Results for crystals of space group P-4m2: maximum atomic spin moment and formation energy

The table gives maximum atomic spin moment and formation energy for 19 crystals of space group P-4m2, calculated with PBE+U in VASP 6.6.1. Mean atomic mass is not a calculated result. It follows from the formula.

\begin{tabular}{lrrr}
\hline
crystal & mean atomic mass (u) & max. spin moment of an atom (μB) & formation energy (eV/atom) \\
\hline
Cs3KV2F12 & 42.65 & 0.98 & -3.184 \\
CsNa3V2F12 & 29.54 & 0.98 & -3.039 \\
CsK3V2F12 & 32.23 & 0.98 & -3.166 \\
CsRb3V2F12 & 39.95 & 0.98 & -3.180 \\
Zn3CdNi8O16 & 36.93 & 1.50 & -1.201 \\
CaCo11O16 & 33.73 & 2.65 & -1.506 \\
MgAl8Co3O16 & 24.03 & 2.70 & -3.001 \\
Cs3KMn2F12 & 43.09 & 2.97 & -2.923 \\
CoNi9Cu2O16 & 34.65 & 3.00 & -1.053 \\
Cr8Fe3CoO16 & 32.09 & 3.70 & -2.164 \\
Li3Mn8O16 & 26.53 & 3.73 & -1.986 \\
BaMn4O6 & 41.19 & 4.21 & -1.921 \\
Cr4Fe7CoO16 & 32.64 & 4.29 & -1.915 \\
ZnFe11O16 & 33.42 & 4.32 & -1.664 \\
Mn7Cd4CoO16 & 41.04 & 4.36 & -1.653 \\
Mn3CdRh8O16 & 48.45 & 4.57 & -1.370 \\
MnCoF4 & 31.64 & 4.68 & -2.603 \\
Gd2Co3OsGe4 & 97.20 & 6.91 & -0.527 \\
Sr2Gd2Mg9Au7 & 104.36 & 7.02 & -0.500 \\
\hline
\end{tabular}

As a rule, though with exceptions, a crystal with a larger maximum atomic spin moment here also has a higher formation energy. One exception: MnCoF4 has a larger maximum atomic spin moment than Zn3CdNi8O16, 4.68 μB against 1.50 μB, but a lower formation energy, −2.603 eV/atom against −1.201 eV/atom. For CaCo11O16 and MgAl8Co3O16 the maximum atomic spin moment is nearly equal, 2.65 μB against 2.70 μB, whilst the formation energy is −1.506 eV/atom against −3.001 eV/atom. Mean maximum atomic spin moment: 0.98 μB for the 4 crystals that contain vanadium, 4.04 μB for the rest.